# Change in volume per atom and distance to the site's neighbours of point defects in crystals that contain oxygen

This table gives change in volume per atom and distance to the site's neighbours for 8 point defects in crystals that contain oxygen. Calculations done in Quantum ESPRESSO 7.5 at the PBEsol+U level.

| crystal | crystal structure | defect | change in volume (%) | mean distance to neighbours (Å) |
|---|---|---|---|---|
| CdO | rock salt | 25% Cr | −4.030 | 2.3194 |
| BaZn2O3 | Immm | 25% In | 6.684 | 2.1908 |
| CaZn3O4 | R3m | 25% F | 6.945 | 2.1611 |
| ZnO | rock salt | 25% N | −0.033 | 2.1352 |
| Ba2ZrTiO6 | Fm-3m | 16.7% N | 1.900 | 2.1062 |
| MgZn2CdO4 | Pm | 25% N | 0.496 | 2.0548 |
| MgZnO2 | P3m1 | 16.7% N, +2.4% biaxial strain in the (0001) plane | −1.395 | 2.0163 |
| HfO2 | P4_2/nmc | 25% V | −1.470 | 1.8294 |

Distance to the site's neighbours and change in volume per atom do not follow each other here in any clear way. Average change in volume per atom: 2.539 % over the 5 crystals that contain zinc, −1.200 % over all others.